Calculated mean nearest-neighbour distance and surface energy of films with (100) faces

This table covers 8 films with (100) faces. For each one it gives the mean nearest-neighbour distance and surface energy. We calculated these with PBEsol, using VASP 6.6.1.

\begin{tabular}{lrrrr}
\hline
crystal & crystal structure & film & mean nearest-neighbour distance (Å) & surface energy (J/m²) \\
\hline
Mg2SiSnN4(100) & I-4 & 7.1 Å & 1.85 & 2.98 \\
CoW2B2(100) & Immm & 7.9 Å & 2.05 & 4.25 \\
Fe4Co(100) & C2/m & 17.1 Å & 2.39 & 3.02 \\
VNi3(100) & I4/mmm & 8.7 Å & 2.41 & 3.04 \\
Ti2GaSeS2(100) & C2 & 3.5 Å & 2.44 & 0.75 \\
CuAg2Sn(100) & Pmmn & 9.2 Å & 2.78 & 0.82 \\
Ag3Sn(100) & Pmmn & 7.1 Å & 2.91 & 0.79 \\
MgPb(100) & C2/m & 16.4 Å & 3.13 & 0.43 \\
\hline
\end{tabular}

CoW2B2(100) has the highest surface energy in the table, at 4.25 J/m². MgPb(100) has the lowest surface energy, at 0.43 J/m². Crystals with a higher surface energy mostly have a smaller mean nearest-neighbour distance. This is a trend, not a strict rule. Compare VNi3(100) with Mg2SiSnN4(100). The surface energy is higher for VNi3(100) (3.04 J/m²) than for Mg2SiSnN4(100) (2.98 J/m²). But the mean nearest-neighbour distance of VNi3(100) (2.41 Å) is larger than that of Mg2SiSnN4(100) (1.85 Å).